Electron affinity, ionisation energy and band gap of films that contain arsenic

For 10 films that contain arsenic, the electron affinity, ionisation energy and band gap were calculated with HSE06@PBE using GPAW 26.7.0. The values are given below. All structures were relaxed with PBE before these calculations were carried out.

```
crystal         crystal structure                    film  electron affinity (eV)  ionisation energy (eV)  band gap (eV)
As2Te3(100)                  C2/m                  20.9 Å                   4.182                    5.05           0.86
Na2PdAs2(100)                Cmcm                  12.0 Å                   2.847                    3.93           1.08
CdAs(001)                    Pbca                   4.1 Å                   3.414                    4.98           1.57
Ga2AsP(11-20)                P3m1                   5.9 Å                   4.272                    5.84           1.57
Al2GaAs3(100)                   –  8 Å, As at the surface                   3.812                    5.64           1.83
Al4GaAs5(100)                Imm2                   8.1 Å                   3.849                    5.69           1.84
Al5As4P(100)                 Imm2                   8.0 Å                   3.930                    5.86           1.93
Ga3AsP2(11-20)               P3m1                   3.9 Å                   3.384                    5.90           2.52
Al2AsP(11-20)                P3m1                   4.0 Å                   3.415                    6.28           2.86
Al5As2P3(100)                Imm2                   4.0 Å                   3.443                    6.35           2.91
```

In terms of ionisation energy, Al5As2P3(100) comes out on top with 6.35 eV, and Na2PdAs2(100) at the bottom with 3.93 eV. Band gap and ionisation energy follow each other loosely: the crystals with a larger band gap are mostly those with a higher ionisation energy.

A counterexample is given by Al2GaAs3(100) and Ga2AsP(11-20). Although Al2GaAs3(100) has the larger band gap (1.83 eV against 1.57 eV), a lower ionisation energy is obtained for it (5.64 eV against 5.84 eV). When only the 5 crystals that contain phosphorus are considered, the mean ionisation energy is 6.05 eV. The rest average 5.06 eV.